Below are Young's modulus, volume per atom and density of 12 crystals that contain aluminium, calculated with PBEsol+D3 using SIESTA.

\begin{tabular}{lrrrr}
\hline
crystal & structure & Young's modulus (GPa) & volume per atom (Å³) & density (g/cm³) \\
\hline
AlInBiP & P3m1 & 62.26 & 28.361 & 5.6 \\
AlN & rock salt & 561.09 & 8.246 & 4.1 \\
GaAlN2 & P3m1 & 284.64 & 10.892 & 4.8 \\
AlTlSe2 & I4/mcm & 50.03 & 25.067 & 6.4 \\
Al2AgAuS4 & I-4 & 40.34 & 20.267 & 5.0 \\
AlTlAsP & R3m & 79.58 & 24.737 & 5.7 \\
Al3SbAsP & P3m1 & 93.15 & 24.017 & 3.6 \\
AlN & NiAs type & 461.65 & 8.450 & 4.0 \\
AlGa2Sb3 & P3m1 & 78.53 & 28.709 & 5.1 \\
InAlN2 & P-4m2 & 184.41 & 12.769 & 5.5 \\
AlCuO2 & R-3m & 190.75 & 9.793 & 5.2 \\
Al4Se3S & P3m1 & 53.66 & 23.540 & 3.3 \\
\hline
\end{tabular}

Crystals with a larger volume per atom mostly have a lower Young's modulus. Compare AlGa2Sb3 and Al2AgAuS4: the volume per atom of AlGa2Sb3 is larger (28.709 Å³ against 20.267 Å³), while its Young's modulus is higher (78.53 GPa against 40.34 GPa). Split the table: the 4 crystals that contain nitrogen average 372.95 GPa in Young's modulus, the others 81.04 GPa. Calculations like these don't show whether all of these crystals can be made, and some exist only on paper.